Birefringence and transverse speed of sound for a set of crystals of space group I4/mmm

This table contains 6 crystals of space group I4/mmm and their birefringence and transverse speed of sound, each calculated with PBEsol in Quantum ESPRESSO.

```
crystal  birefringence, extraordinary less ordinary index  transverse speed of sound (km/s)
K2HgO2                                               0.22                               1.8
Li2CN2                                               0.45                               3.2
K2MgH4                                              −0.03                               3.4
BaO2                                                 0.07                               2.6
Mg2ZnO3                                             −0.03                               4.7
Al2GaN3                                             −0.03                               6.1
```

Crystals with a higher birefringence tend to have a lower transverse speed of sound. The tendency does not hold for Li2CN2 and K2HgO2. The birefringence of Li2CN2 is higher, 0.45 against 0.22, but its transverse speed of sound, 3.2 km/s, is higher than that of K2HgO2, 1.8 km/s.